**Table of minimum direct gap, effective hole mass and effective electron mass for crystals of two elements**

7 crystals of two elements. Columns: minimum direct gap, effective hole mass and effective electron mass. Values calculated with r2SCAN, run in VASP. Input structures: relaxed with r2SCAN+D3(BJ). The mean atomic mass column comes from the formula, not from the calculations.

<table>
<tr><th>crystal</th><th>structure</th><th>mean atomic mass (u)</th><th>minimum direct gap (eV)</th><th>hole mass (mₑ)</th><th>electron mass (mₑ)</th></tr>
<tr><td>ZrS2</td><td>CdI2 type</td><td>52</td><td>1.81</td><td>0.79</td><td>0.67</td></tr>
<tr><td>HgCl</td><td>I4/mmm</td><td>118</td><td>3.34</td><td>1.23</td><td>0.60</td></tr>
<tr><td>MoSe2</td><td>P6_3/mmc</td><td>85</td><td>1.50</td><td>0.89</td><td>0.58</td></tr>
<tr><td>MgCl2</td><td>CdI2 type</td><td>32</td><td>6.41</td><td>1.32</td><td>0.38</td></tr>
<tr><td>HgBr</td><td>I4/mmm</td><td>140</td><td>2.87</td><td>0.72</td><td>0.35</td></tr>
<tr><td>GaSe</td><td>C2/m</td><td>74</td><td>1.83</td><td>0.32</td><td>0.30</td></tr>
<tr><td>GaSe</td><td>P6_3mc</td><td>74</td><td>1.42</td><td>0.31</td><td>0.14</td></tr>
</table>

Crystals with a larger effective hole mass mostly have a larger effective electron mass as well. MgCl2 and ZrS2 go against the trend. Effective hole mass: 1.32 mₑ and 0.79 mₑ. Effective electron mass: 0.38 mₑ and 0.67 mₑ, so the effective electron mass of MgCl2 is smaller. Range of effective electron mass: from 0.14 mₑ for GaSe (P6_3mc) to 0.67 mₑ for ZrS2.